Table of electron affinity, ionisation energy and minimum direct gap for sheets that contain bismuth

The table below lists the electron affinity, ionisation energy and minimum direct gap of 6 sheets that contain bismuth, calculated with HSE06@PBE in GPAW. The underlying structures are those obtained from an earlier relaxation with r2SCAN+D3(BJ).

```
crystal	form	electron affinity (eV)	ionisation energy (eV)	minimum direct gap (eV)
BiI3	single layer	3.69	6.980	3.48
LuBiS2O	2 layers	4.07	4.992	0.92
Bi2TeSe2	parallel, Se over Se	4.55	6.022	1.69
BiSb3Se6	single layer	4.70	5.778	1.36
Bi2Te3	2 layers	4.28	5.259	0.98
Bi2Te2S	parallel, Te over Te	4.33	5.539	1.40
```

- The crystals BiI3 and LuBiS2O mark the two ends of the range in minimum direct gap, with 3.48 eV and 0.92 eV, respectively.
- The data suggest that ionisation energy and minimum direct gap are linked, in the sense that a larger minimum direct gap is mostly found together with a higher ionisation energy.
- The trend does not hold for all pairs. The ionisation energy of BiSb3Se6 is higher than that of Bi2Te2S (5.778 eV against 5.539 eV), but its minimum direct gap is smaller (1.36 eV against 1.40 eV).